**Exercise: comparing minimum optical phonon frequency and elastic constant C33 across crystals that contain carbon**

The table below lists the minimum optical phonon frequency and elastic constant C33 of 12 crystals that contain carbon, all calculated with PBE in VASP.

\begin{tabular}{lrrr}
\hline
crystal & structure & min. optical phonon at Γ (cm⁻¹) & C33 (GPa) \\
\hline
Ta3C2 & R3m & 91.4 & 467.36 \\
Hf3TiCN3 & P4mm & 105.1 & 531.59 \\
NbAlC2 & R-3m & 108.3 & 432.22 \\
Ta6CN2 & P312 & 118.7 & 488.29 \\
HfSiC2 & R3m & 131.2 & 361.11 \\
Hf2TiC3 & I4/mmm & 133.3 & 506.01 \\
HfNbC2 & P-6m2 & 150.2 & 427.01 \\
Si5PbC6 & P31m & 156.4 & 472.98 \\
Zr3CN2 & I4/mmm & 171.4 & 487.40 \\
SrC2 & I4/mmm & 179.6 & 174.69 \\
HfTi2CN2 & I4/mmm & 183.2 & 589.33 \\
SiC & R-3m & 199.3 & 486.23 \\
\hline
\end{tabular}

In this set of crystals, knowing the minimum optical phonon frequency tells us little about the elastic constant C33.